Computed mean nearest-neighbour distance and maximum zone-centre phonon frequency without LO shift across crystals of four elements

Below are 17 crystals of four elements with their mean nearest-neighbour distance and maximum zone-centre phonon frequency without LO shift, as calculated using UPET with PET-OMat-S.

```json
[
  {"crystal": "CuAgPtSn (F-43m)", "mean nearest-neighbour distance (Å)": 2.7942, "max. phonon at Γ, no LO shift (cm⁻¹)": 151.1},
  {"crystal": "Ni2AuPdSn2 (P4/nmm)", "mean nearest-neighbour distance (Å)": 2.6906, "max. phonon at Γ, no LO shift (cm⁻¹)": 210.5},
  {"crystal": "GaIn7Sb7As (Cm)", "mean nearest-neighbour distance (Å)": 2.7812, "max. phonon at Γ, no LO shift (cm⁻¹)": 212.7},
  {"crystal": "Ti3Mn3InAs (Amm2)", "mean nearest-neighbour distance (Å)": 2.5638, "max. phonon at Γ, no LO shift (cm⁻¹)": 287.1},
  {"crystal": "Al3Ga3Sb4As2 (Pmm2)", "mean nearest-neighbour distance (Å)": 2.6046, "max. phonon at Γ, no LO shift (cm⁻¹)": 338.1},
  {"crystal": "Mn3Co3AsP2 (P-62m)", "mean nearest-neighbour distance (Å)": 2.3029, "max. phonon at Γ, no LO shift (cm⁻¹)": 400.5},
  {"crystal": "ZrTiW2Si4 (Pmm2)", "mean nearest-neighbour distance (Å)": 2.5938, "max. phonon at Γ, no LO shift (cm⁻¹)": 416.7},
  {"crystal": "CaLi3MnP3 (R-3)", "mean nearest-neighbour distance (Å)": 2.3812, "max. phonon at Γ, no LO shift (cm⁻¹)": 417.6},
  {"crystal": "Zr2Ge3Sn2C (R3m)", "mean nearest-neighbour distance (Å)": 2.4929, "max. phonon at Γ, no LO shift (cm⁻¹)": 463.5},
  {"crystal": "TiVCo2Si2 (Pmc2_1)", "mean nearest-neighbour distance (Å)": 2.3569, "max. phonon at Γ, no LO shift (cm⁻¹)": 464.9},
  {"crystal": "Sr2MnBiO6 (Fm-3m)", "mean nearest-neighbour distance (Å)": 2.1700, "max. phonon at Γ, no LO shift (cm⁻¹)": 535.9},
  {"crystal": "VWCN (I-4m2)", "mean nearest-neighbour distance (Å)": 2.1018, "max. phonon at Γ, no LO shift (cm⁻¹)": 605.8},
  {"crystal": "Ti2Ta3Sn2C3 (P3m1)", "mean nearest-neighbour distance (Å)": 2.2355, "max. phonon at Γ, no LO shift (cm⁻¹)": 663.0},
  {"crystal": "TaFePb2O6 (Pmm2)", "mean nearest-neighbour distance (Å)": 2.0627, "max. phonon at Γ, no LO shift (cm⁻¹)": 691.5},
  {"crystal": "TaW3CN3 (P3m1)", "mean nearest-neighbour distance (Å)": 2.1832, "max. phonon at Γ, no LO shift (cm⁻¹)": 703.5},
  {"crystal": "BaSc2SnO6 (R32)", "mean nearest-neighbour distance (Å)": 2.0713, "max. phonon at Γ, no LO shift (cm⁻¹)": 710.3},
  {"crystal": "MnCrC2O6 (R-3)", "mean nearest-neighbour distance (Å)": 1.4823, "max. phonon at Γ, no LO shift (cm⁻¹)": 1364.4}
]
```

As a general tendency, a larger mean nearest-neighbour distance goes with a lower maximum zone-centre phonon frequency without LO shift in this table. Against the tendency, Zr2Ge3Sn2C shows a larger mean nearest-neighbour distance than Mn3Co3AsP2 (2.4929 Å vs. 2.3029 Å), while its maximum zone-centre phonon frequency without LO shift is higher (463.5 cm⁻¹ vs. 400.5 cm⁻¹). Mean nearest-neighbour distance ranges from 1.4823 Å for MnCrC2O6 up to 2.7942 Å for CuAgPtSn.